For 6 crystals of space group I4/mmm that contain palladium, the table gives the density, lattice parameter c and volume per atom. The calculations used r2SCAN+SOC as implemented in the unnamed code. The mean atomic mass needs no calculation. It follows from the formula.

| crystal | density (g/cm³) | mean atomic mass (u) | c (Å) | volume per atom (Å³) |
|---|---|---|---|---|
| Pd3Pt | 14.26 | 128.59 | 7.808 | 14.98 |
| Au3Pd | 17.35 | 174.33 | 7.936 | 16.69 |
| Cu3Pd | 9.95 | 74.26 | 7.205 | 12.39 |
| PdPt3 | 18.94 | 172.91 | 7.847 | 15.16 |
| Ag3Pd | 10.77 | 107.51 | 7.973 | 16.58 |
| SrPd2Ge2 | 7.44 | 89.14 | 10.271 | 19.89 |

At 18.94 g/cm³, the density of PdPt3 is the highest in the set. The density of SrPd2Ge2 is the lowest, at 7.44 g/cm³. Where the density is higher, the mean atomic mass is usually higher too. Compare Cu3Pd and SrPd2Ge2. The density is 9.95 g/cm³ for Cu3Pd and 7.44 g/cm³ for SrPd2Ge2. The mean atomic mass of Cu3Pd, 74.26 u, is nevertheless lower than that of SrPd2Ge2, 89.14 u. Although SrPd2Ge2 has the heavier atoms, its density is lower than that of Cu3Pd. This follows from its larger volume per atom, 19.89 Å³ against 12.39 Å³. Going down the group, the density grows step by step: Cu3Pd 9.95 g/cm³, Ag3Pd 10.77 g/cm³, Au3Pd 17.35 g/cm³.